The table lists layer spacing and band gap for 7 sheets that contain sulfur. All values were calculated with optB86b-vdW in VASP.

```
crystal                   form  layer spacing (Å)  band gap (eV)
SnTeS     parallel, Te over Sn               6.37            0.0
TiSnSe3S              3 layers               6.11            0.0
WTeS                  2 layers               6.61            0.2
SiSeS                 2 layers               5.99            0.5
SnSeS       parallel, S over S               6.00            0.7
HfS2                  2 layers               5.86            1.1
SnS2                  2 layers               5.92            1.4
```

Most pairs of crystals follow one pattern. The one with the larger layer spacing has the smaller band gap. One exception is WTeS against TiSnSe3S. WTeS has the larger layer spacing (6.61 Å against 6.11 Å), but its band gap is larger: 0.2 eV against 0.0 eV.